The density of states near the Fermi level and work function shown in the table for 8 films that contain molybdenum are not measured but computed, using PBE as implemented in GPAW. It should be kept in mind that the geometries come from a prior relaxation with PBEsol.

```
crystal         crystal structure                     film  DOS within 0.2 eV of the Fermi level (states/eV per atom)  work function (eV)
RuW3Mo(100)                     –  13 Å, Ru at the surface                                                       0.92                 4.6
MgFeCuMo(110)                P4mm                    7.5 Å                                                       0.76                 4.0
TaW2Mo(010)                     –   9 Å, Mo at the surface                                                       0.71                 4.6
W2MoSi5Ge(010)                 Cm                    6.8 Å                                                       0.70                 4.3
W2MoSi6(001)                 Fmmm                    6.8 Å                                                       0.69                 4.3
Al12Mo(001)                  Im-3                    3.8 Å                                                       0.69                 4.2
WMo2(10-10)             CdI2 type                   15.4 Å                                                       0.64                 4.1
MoC(10-10)              NiAs type                   10.0 Å                                                       0.40                 4.5
```

Of all the crystals in the table, RuW3Mo(100) has the highest density of states near the Fermi level, at 0.92 states/eV per atom, whereas MoC(10-10) has the lowest density of states near the Fermi level, at 0.40 states/eV per atom. No clear trend emerges when the work function is set against the density of states near the Fermi level for the crystals listed here.